**Computed lattice parameter b, density and lattice parameter c for crystals of space group Cmmm that contain selenium**

The values in this table come from AM05 calculations in VASP and cover the lattice parameter b, density and lattice parameter c of 6 crystals of space group Cmmm that contain selenium.

```
crystal     b (Å)  density (g/cm³)  c (Å)
Pb4TeSeS2  12.255            7.943  4.331
Sn4TeSeS2  11.919            5.851  4.218
NbBiSe4     9.413            6.155  3.801
NbAsSe4     8.999            5.534  3.649
NbPSe4      8.778            5.388  3.587
VCoSe4      8.080            6.346  3.490
```

Ranked by lattice parameter c or by lattice parameter b, the crystals appear in identical order.